The table below lists the substitution energy and distance to the site's neighbours of 12 point defects in crystals that contain oxygen, calculated with PBE in VASP.

| crystal | crystal structure | defect | substitution energy (eV) | mean distance to neighbours (Å) |
|---|---|---|---|---|
| Ba3Zr2HfO9 | P-3m1 | In-doped, cell of 30 atoms | 5.237 | 2.97 |
| In2O3 | R-3c | Pb-doped, cell of 30 atoms | 1.936 | 2.34 |
| TaNb3O8 | Cmmm | N-doped, cell of 24 atoms | 2.502 | 2.01 |
| ZnHgC2O6 | R-3 | Li-doped, cell of 40 atoms | -2.330 | 2.33 |
| Zr3HfO8 | P-4m2 | Y-doped, cell of 48 atoms | 2.176 | 2.26 |
| Al2O3 | R-3c | Ti-doped, cell of 40 atoms | 1.479 | 2.04 |
| Mg2SiGeO6 | R3 | Al-doped, cell of 40 atoms | 1.706 | 1.92 |
| ZnO | rock salt | Cr-doped, cell of 32 atoms | -0.132 | 2.05 |
| Li2HfWO6 | R3 | Zn-doped, cell of 40 atoms | 2.772 | 1.99 |
| Al2SiO5 | Pnma | Cr-doped, cell of 32 atoms | 3.593 | 1.77 |
| SiGeO4 | Cmmm | Al-doped, cell of 24 atoms | 0.662 | 1.90 |
| NaTiO2 | R-3m | Zr-doped, cell of 28 atoms | -0.410 | 2.12 |

Start with the extremes: the distance to the site's neighbours is largest for In-doped Ba3Zr2HfO9, at 2.97 Å, and smallest for Cr-doped Al2SiO5, at 1.77 Å. There is no clear tendency between distance to the site's neighbours and substitution energy among these crystals.

We treat the defects as neutral and take the pure elements as the source and sink of atoms for their energies.